For 18 crystals that contain silver, the density, volume per atom and formation energy given below were calculated with SevenNet-l3i5, using SevenNet.

| crystal | density (g/cm³) | volume per atom (Å³) | formation energy (eV/atom) |
|---|---|---|---|
| AgAu2N (P4/mmm) | 10.75 | 19.9 | 0.737 |
| LiAgSnN2 (P-4m2) | 5.99 | 14.5 | 0.280 |
| Co4Cu3Ag (I4/mmm) | 9.01 | 12.3 | 0.241 |
| NiAgAuPd (Cm) | 12.45 | 15.7 | 0.045 |
| Cu5AgSn2 (Pmm2) | 8.98 | 15.3 | 0.016 |
| Ag2Te (P2_1/c) | 8.09 | 23.5 | -0.062 |
| CuAgGeSe3 (Cm) | 5.45 | 24.4 | -0.219 |
| Ag3SbO4 (P-43n) | 6.61 | 16.0 | -0.550 |
| NaAgO (P-43m) | 5.31 | 15.3 | -0.571 |
| AgBiTeO (P4/nmm) | 8.77 | 21.8 | -0.593 |
| Ag3SF2 (Immm) | 6.61 | 16.5 | -0.677 |
| CaZrAg2Te4 (Cmm2) | 6.11 | 29.1 | -0.740 |
| NaAgO (I4/mmm) | 4.51 | 18.0 | -0.823 |
| GaAgO2 (P3m1) | 6.28 | 13.9 | -0.936 |
| Al2AgAuO4 (C2/m) | 7.62 | 11.5 | -1.938 |
| Al4Ag3AuO8 (Imm2) | 6.85 | 11.5 | -1.950 |
| Ca2AgO3 (C2/m) | 4.65 | 14.0 | -1.984 |
| YAgO2 (R-3m) | 5.56 | 17.1 | -2.268 |

In this table the volume per atom and the formation energy show no clear relation. Among the crystals, the 3 that contain tellurium average 24.8 Å³ in volume per atom, against 15.7 Å³ for the remainder.